The table below lists the band gap, mean nearest-neighbour distance and ionisation energy of 16 films with (100) faces. I calculated all values with LDA in VASP.

| crystal | crystal structure | film | band gap (eV) | mean nearest-neighbour distance (Å) | ionisation energy (eV) |
|---|---|---|---|---|---|
| Ag2HgSiTe4(100) | I-42m | 9.3 Å | 0.4 | 2.5801 | 5.3 |
| Hf3Sn2O10(100) | – | 9 Å, Sn at the surface | 0.5 | 2.0625 | 5.7 |
| Bi2TeO2(100) | I4/mmm | 7.9 Å | 0.5 | 2.3402 | 4.5 |
| ScIn3Te4(100) | – | 8 Å, Te at the surface | 0.6 | 2.9106 | 5.3 |
| Zr2TeSO2(100) | P2_1 | 5.8 Å | 0.9 | 2.1925 | 5.3 |
| NaAg2SbS4(100) | I-42m | 12.1 Å | 1.0 | 2.4059 | 5.6 |
| Sc3Ga2N5(100) | C2/m | 7.0 Å | 1.0 | 2.0162 | 5.0 |
| In3AsP2(100) | Imm2 | 4.2 Å | 1.5 | 2.4864 | 5.4 |
| Ag2Se(100) | Cmcm | 4.5 Å | 1.7 | 2.4541 | 5.7 |
| HfSnO4(100) | Cmmm | 6.7 Å | 1.8 | 1.9872 | 8.0 |
| Ga2O3(100) | C2/m | 11.8 Å | 2.4 | 1.8513 | 7.3 |
| LaLuO3(100) | Pnma | 8.8 Å | 3.2 | 2.1577 | 5.7 |
| HfO2(100) | – | 9 Å, Hf at the surface | 3.3 | 2.0323 | 5.4 |
| ZrO2(100) | Pca2_1 | 10.4 Å | 3.4 | 2.0222 | 7.7 |
| Li2HfO3(100) | C2/m | 14.0 Å | 4.1 | 1.9726 | 6.3 |
| CO2(100) | P4_12_12 | 6.0 Å | 4.6 | 1.2882 | 8.9 |

Of all the crystals here, CO2(100) has the highest ionisation energy (8.9 eV), while Bi2TeO2(100) has the lowest (4.5 eV). Crystals with a higher ionisation energy mostly have a larger band gap as well. The tendency does not hold for Hf3Sn2O10(100) and Sc3Ga2N5(100). The ionisation energy of Hf3Sn2O10(100) is 5.7 eV and that of Sc3Ga2N5(100) is 5.0 eV, but the band gap of Hf3Sn2O10(100), 0.5 eV, is smaller than the 1.0 eV of Sc3Ga2N5(100). NaAg2SbS4(100) and LaLuO3(100) have nearly the same ionisation energy, 5.6 eV and 5.7 eV, but clearly different band gaps: 1.0 eV and 3.2 eV.